The net spin moment per atom and degree of spin polarisation near the Fermi level were calculated for 10 crystals that contain iron. The method is revTPSS. The program is VASP. The crystal structures were relaxed beforehand with a different method, PBE.

```
crystal            net moment per atom (μB)  degree of spin polarisation (%)
TiFeO3 (R-3)                          0.800                           100.00
FeRuBi2O6 (Cm)                        0.585                            80.88
FeCoNi (I4mm)                         1.712                            70.02
Fe3CoB4 (Pm)                          0.449                            66.73
FeNi (R-3m)                           1.666                            65.96
FeCo2Ni (P4mm)                        1.668                            61.36
FeB (Pnma)                            0.633                            57.82
Fe2CoPd (P4/mmm)                      1.981                            51.46
MnFe3Pt4 (I4/mmm)                     1.761                            43.16
MnFe2Pt (Pmm2)                        2.363                            34.18
```

The net spin moment per atom and the degree of spin polarisation near the Fermi level tend to move in opposite directions. A larger net spin moment per atom mostly goes with a lower degree of spin polarisation near the Fermi level. FeCoNi is an exception. Its net spin moment per atom is larger than that of FeB (1.712 μB against 0.633 μB). But its degree of spin polarisation near the Fermi level is higher: 70.02 % against 57.82 %. The trend likewise fails for TiFeO3 and Fe3CoB4. With 0.800 μB, TiFeO3 has a larger net spin moment per atom than Fe3CoB4 at 0.449 μB. But TiFeO3 has a higher degree of spin polarisation near the Fermi level: 100.00 % against 66.73 %. The degree of spin polarisation near the Fermi level ranges from 34.18 % for MnFe2Pt to 100.00 % for TiFeO3.